### Calculated ionisation energy, band gap and surface energy of films with (100) faces that contain arsenic

Using the unnamed code and r2SCAN, we calculated the ionisation energy, band gap and surface energy for 10 films with (100) faces that contain arsenic, and the table shows the results.

```
crystal           crystal structure    film  ionisation energy (eV)  band gap (eV)  surface energy (J/m²)
KAg2AsO4(100)                 I-42m   8.8 Å                   5.520           1.12                  0.399
Ga5Sb3As2(100)                 Imm2   4.2 Å                   5.212           1.41                  0.478
Ga2In3As5(100)                 Imm2   6.3 Å                   5.211           0.74                  0.645
Al2Ga3Sb4As(100)               Imm2   4.3 Å                   5.150           1.06                  0.505
Ga2InAs3(100)                 I-4m2   6.2 Å                   5.098           0.46                  0.693
AlInBAs3(100)                  Imm2   3.8 Å                   4.691           0.85                  0.522
CuAsS(100)                     Pnma  16.9 Å                   4.386           0.18                  0.462
Y4ScAs5(100)                   I4/m   9.0 Å                   4.149           0.22                  1.020
La5As4P(100)                   Immm   8.6 Å                   3.519           0.45                  1.173
Ba2CdAs2(100)                Cmc2_1   9.1 Å                   3.435           0.83                  0.784
```

- Of all the crystals here, La5As4P(100) has the highest surface energy (1.173 J/m²) and KAg2AsO4(100) the lowest (0.399 J/m²).
- There is a clear tendency here for a higher ionisation energy to come with a lower surface energy.
- Compare Ga2In3As5(100) with CuAsS(100). Ga2In3As5(100) has a higher ionisation energy, 5.211 eV against 4.386 eV, and still its surface energy, at 0.645 J/m², is higher than that of CuAsS(100), at 0.462 J/m².